For 6 crystals of two elements I computed the shortest interatomic distance, band gap and density with r2SCAN+rVV10. The calculations were carried out in the unnamed plane-wave code, and the table summarizes the results.

| crystal | shortest distance (Å) | band gap (eV) | density (g/cm³) |
|---|---|---|---|
| MgH2 (CdCl2 type) | 1.96 | 3.9 | 1.3 |
| Li2O (P-3m1) | 1.90 | 2.4 | 1.6 |
| BaH2 (P-3m1) | 2.58 | 1.1 | 4.6 |
| MoSe2 (2H-MoS2 type) | 2.53 | 1.0 | 6.8 |
| Rh2O3 (tetradymite) | 1.98 | 0.3 | 7.9 |
| PbSe (Cmcm) | 2.81 | 1.2 | 8.4 |

On the whole, the density rises with the shortest interatomic distance: where the shortest interatomic distance is larger, the density is mostly higher too. An exception is BaH2: its shortest interatomic distance of 2.58 Å is larger than that of Rh2O3 (1.98 Å), but its density is lower, 4.6 g/cm³ compared with 7.9 g/cm³. A similar shortest interatomic distance does not imply a similar density here. The shortest interatomic distance of MgH2 is 1.96 Å and that of Rh2O3 is 1.98 Å, but their densities are 1.3 g/cm³ and 7.9 g/cm³.